## Band gap, volume per atom and density in crystals of space group Cm, calculated values

For 10 crystals of space group Cm, the table gives the band gap, volume per atom and density as calculated with r2SCAN using the unnamed plane-wave code. Unlike the other columns, the mean atomic mass follows directly from the formula.

| crystal | mean atomic mass (u) | band gap (eV) | volume per atom (Å³) | density (g/cm³) |
|---|---|---|---|---|
| Ga4Sb3As | 89.9 | 0.0 | 27.278 | 5.5 |
| AlSb | 74.4 | 0.0 | 25.581 | 4.8 |
| Ga4SbAs3 | 78.2 | 0.2 | 24.233 | 5.4 |
| Ga2AsP | 61.3 | 1.6 | 21.449 | 4.7 |
| In2BAsP2 | 62.9 | 0.3 | 21.030 | 5.0 |
| NiPd2Sn4 | 106.6 | 0.0 | 19.701 | 9.0 |
| Cu3Ag6Pd3Sn4 | 102.0 | 0.0 | 16.892 | 10.0 |
| ZnCdO2 | 52.4 | 0.5 | 13.838 | 6.3 |
| GeSiC2 | 31.2 | 2.5 | 11.096 | 4.7 |
| Hf2NbVN4 | 69.6 | 0.0 | 10.895 | 10.6 |

The mean atomic mass mostly falls as the band gap rises across the table. Ga4SbAs3 has a larger band gap than Hf2NbVN4 (0.2 eV against 0.0 eV). Its mean atomic mass, at 78.2 u, is nevertheless higher than the 69.6 u of Hf2NbVN4.